Listed below are 6 crystals that contain oxygen, each with its mean nearest-neighbour distance, lattice thermal conductivity at 300 K and band gap as calculated with r2SCAN in the unnamed plane-wave code.

```
crystal,mean nearest-neighbour distance (Å),lattice thermal conductivity at 300 K (W/(m K)),band gap (eV)
Ba3TiSn2O9 (P-3m1),2.19,6.9,3.30
Zn4S3O (P6_3mc),2.12,20.2,1.95
Zn2SO (Pmc2_1),2.07,18.4,1.52
HfSn3O8 (C222),2.05,18.1,3.17
CaMoO4 (I4_1/a),1.89,3.4,3.81
ScVO4 (I4_1/a),1.80,5.5,2.77
```

Crystals with a higher lattice thermal conductivity at 300 K mostly have a smaller band gap. An exception appears with Ba3TiSn2O9 and ScVO4. Although Ba3TiSn2O9 has the higher lattice thermal conductivity at 300 K (6.9 W/(m K) against 5.5 W/(m K)), its band gap of 3.30 eV is larger than the 2.77 eV of ScVO4. Although Zn2SO and HfSn3O8 are almost alike in lattice thermal conductivity at 300 K, at 18.4 W/(m K) and 18.1 W/(m K), their band gaps of 1.52 eV and 3.17 eV are clearly apart.